The table lists 7 films with (10-10) faces. For each, the electron affinity, surface energy and minimum direct gap come from WC calculations run in SIESTA.

| crystal | crystal structure | film | electron affinity (eV) | surface energy (J/m²) | minimum direct gap (eV) |
|---|---|---|---|---|---|
| Na2LiF3(10-10) | P-3m1 | 11.0 Å | 1.0 | 0.8 | 5.351 |
| ZnS(10-10) | wurtzite | 9.8 Å | 3.4 | 0.6 | 2.553 |
| CdSn2Te3(10-10) | P-3m1 | 15.5 Å | 4.2 | 0.4 | 0.509 |
| HgS(10-10) | wurtzite | 7.2 Å | 4.5 | 0.3 | 1.000 |
| CdS(10-10) | P6_3mc | 7.3 Å | 4.5 | 0.5 | 1.435 |
| CdSe(10-10) | wurtzite | 14.9 Å | 4.6 | 0.3 | 1.155 |
| ZnSnF6(10-10) | R-3 | 7.6 Å | 6.2 | 0.8 | 1.731 |

There is a tendency for the minimum direct gap to be larger in crystals whose surface energy is higher. Not every pair follows the tendency. CdSn2Te3(10-10) has a higher surface energy than CdSe(10-10) (0.4 J/m² against 0.3 J/m²), yet its minimum direct gap of 0.509 eV is smaller than the 1.155 eV of CdSe(10-10). For the 3 crystals that contain cadmium, the surface energy averages 0.4 J/m². The remaining crystals average 0.6 J/m².